# Results for crystals of space group P-4m2: static permittivity, band gap and mean nearest-neighbour distance

The table below covers 9 crystals of space group P-4m2. Its columns give the static permittivity, band gap and mean nearest-neighbour distance. None of these values was measured. They come from r2SCAN calculations in the unnamed code.

```
crystal      static relative permittivity  band gap (eV)  mean nearest-neighbour distance (Å)
Be2SeS                                7.3            3.0                                2.153
Be2TeSe                               8.0            2.3                                2.315
Ba2CdSe2F2                           11.4            2.4                                2.664
Al3AgAs2Se2                           9.2            1.7                                2.464
Sr2CdSe2F2                           11.0            2.4                                2.564
LiAl3As2Se2                           8.4            2.3                                2.448
Ca2CdSe2F2                           12.6            2.5                                2.478
Al3CuAs2Se2                           9.6            1.4                                2.431
Sc3AgAs2Se2                          10.3            1.3                                2.609
```

Crystals with a higher static permittivity tend to have a larger mean nearest-neighbour distance as well. Compare Ca2CdSe2F2 with Sc3AgAs2Se2. The static permittivity is 12.6 for Ca2CdSe2F2 and 10.3 for Sc3AgAs2Se2. By the tendency, you would expect the opposite of what we find: the mean nearest-neighbour distance of Ca2CdSe2F2 is smaller, 2.478 Å against 2.609 Å.